Numerical experiment: elastic constant C13, formation energy, Poisson's ratio and mean nearest-neighbour distance of crystals that contain carbon

For each of 13 crystals that contain carbon, the elastic constant C13, formation energy, Poisson's ratio and mean nearest-neighbour distance were calculated with PET-OMat-S in UPET 0.3.1 and entered in the table below.

| crystal | structure | C13 (GPa) | formation energy (eV/atom) | Poisson's ratio | mean nearest-neighbour distance (Å) |
|---|---|---|---|---|---|
| In2CS | P3m1 | 25.25 | 0.251 | 0.27 | 2.3012 |
| Si6SnC | R3m | 44.72 | 0.261 | 0.26 | 2.1648 |
| Si4GeC5 | R3m | 48.79 | -0.127 | 0.16 | 1.9014 |
| In2CN | R-3m | 77.41 | 0.882 | 0.27 | 2.3748 |
| VSi4C5 | R3m | 80.16 | -0.125 | 0.24 | 1.9005 |
| Zr2RuC | P6_3/mmc | 103.07 | -0.493 | 0.34 | 2.4373 |
| Hf3NbC4 | R-3m | 139.40 | -0.905 | 0.21 | 2.2971 |
| NbVC2 | P-6 | 140.87 | -0.019 | 0.32 | 2.0632 |
| HfTi4C2N3 | R3m | 148.82 | -1.432 | 0.23 | 2.1619 |
| HfVWC2 | R3m | 151.54 | -0.451 | 0.26 | 2.1383 |
| NbCrMo2C2 | P3m1 | 152.29 | -0.191 | 0.29 | 2.0835 |
| Ti2VCN2 | P-3m1 | 162.60 | -1.242 | 0.23 | 2.1106 |
| HfNb4C2N3 | R3m | 212.60 | -0.938 | 0.29 | 2.2243 |

On the whole, the elastic constant C13 is lower where the formation energy is higher. An exception is NbCrMo2C2: its formation energy is higher than that of Hf3NbC4 (-0.191 eV/atom against -0.905 eV/atom), yet its elastic constant C13 is higher (152.29 GPa against 139.40 GPa). For the 4 crystals that contain hafnium, the mean formation energy comes to -0.931 eV/atom. The remaining crystals average -0.089 eV/atom. The formation energy ranges from -1.432 eV/atom for HfTi4C2N3 to 0.882 eV/atom for In2CN.